For 9 films with (11-20) faces, I give the ionisation energy, electron affinity and minimum direct gap below. These are calculated values, obtained with HSE03 as implemented in VASP 6.6.1. Structures had been relaxed with PBEsol prior to these runs.

```
crystal             crystal structure                    film  ionisation energy (eV)  electron affinity (eV)  minimum direct gap (eV)
GeSnTeSe(11-20)                   R3m                   8.3 Å                   4.773                     3.9                    0.980
BaAlSiH(11-20)                   P3m1                  10.8 Å                   3.893                     3.1                    1.059
Ag6TeO6(11-20)                    R-3                  10.3 Å                   5.589                     4.5                    1.307
GaBAs2(11-20)                     R3m                   7.4 Å                   5.266                     4.2                    1.533
GaInSb2(11-20)                   P3m1                   4.5 Å                   5.351                     3.6                    1.721
ZnSiN2(11-20)                     R3m                   9.2 Å                   6.038                     3.9                    2.126
Al3B5Sb2N10(11-20)                  –  7 Å, Sb at the surface                   5.580                     2.6                    2.980
Al3B5As2N10(11-20)                  –  7 Å, As at the surface                   6.279                     3.2                    3.089
AlBN2(11-20)                        –  7 Å, Al at the surface                   5.497                     2.5                    3.223
```

- The ionisation energy and the minimum direct gap tend to rise together in this table.
- Compare ZnSiN2(11-20) with AlBN2(11-20): ZnSiN2(11-20) has the higher ionisation energy (6.038 eV versus 5.497 eV), but a minimum direct gap (2.126 eV) that is smaller than that of AlBN2(11-20) (3.223 eV).
- I find another exception in Ag6TeO6(11-20) and GaInSb2(11-20): Ag6TeO6(11-20) has the higher ionisation energy of the two (5.589 eV versus 5.351 eV) and still shows a smaller minimum direct gap (1.307 eV versus 1.721 eV).
- The crystals that contain nitrogen, 4 in number, average 5.848 eV in ionisation energy, while the rest average 4.974 eV.
- For ionisation energy, the range runs from 3.893 eV for BaAlSiH(11-20) up to 6.279 eV for Al3B5As2N10(11-20).
- For Ag6TeO6(11-20) and Al3B5Sb2N10(11-20), a near match in ionisation energy (5.589 eV, 5.580 eV) comes with a clear gap in minimum direct gap (1.307 eV, 2.980 eV).